## Results for crystals of space group Pm that contain silicon: density of states near the Fermi level and lattice parameter a

The values of density of states near the Fermi level and lattice parameter a shown here for 12 crystals of space group Pm that contain silicon were obtained from calculations with rev-vdW-DF2, run in VASP.

| crystal | DOS within 0.2 eV of the Fermi level (states/eV per atom) | a (Å) |
|---|---|---|
| TiSiP2I2 | 0.31 | 6.35 |
| Nb3Ni3Si2GeSn | 0.62 | 6.26 |
| Nb3Ir3Si2GeSn | 0.66 | 6.17 |
| Nb3Ru3Si2GeSn | 0.56 | 6.10 |
| NiIrSiGe | 0.36 | 5.43 |
| TaNb2PdSi4 | 0.43 | 5.37 |
| Zr3HfSi4 | 0.25 | 5.29 |
| TiNb2PdSi4 | 0.44 | 5.18 |
| HfNb3Si4 | 0.55 | 5.09 |
| HfTa3Si4 | 0.51 | 5.04 |
| ZrNb2PdSi4 | 0.55 | 5.00 |
| HfV3Si4 | 0.77 | 4.91 |

Within this set, there is no evident tendency linking lattice parameter a with density of states near the Fermi level. In the series HfV3Si4 4.91 Å, HfNb3Si4 5.09 Å, HfTa3Si4 5.04 Å, only one element changes, moving down a group of the periodic table, but the lattice parameter a does not change in a single direction. The mean lattice parameter a is 6.18 Å for the 3 crystals that contain tin and 5.30 Å for all other entries. The lattice parameter a ranges from 4.91 Å for HfV3Si4 to 6.35 Å for TiSiP2I2.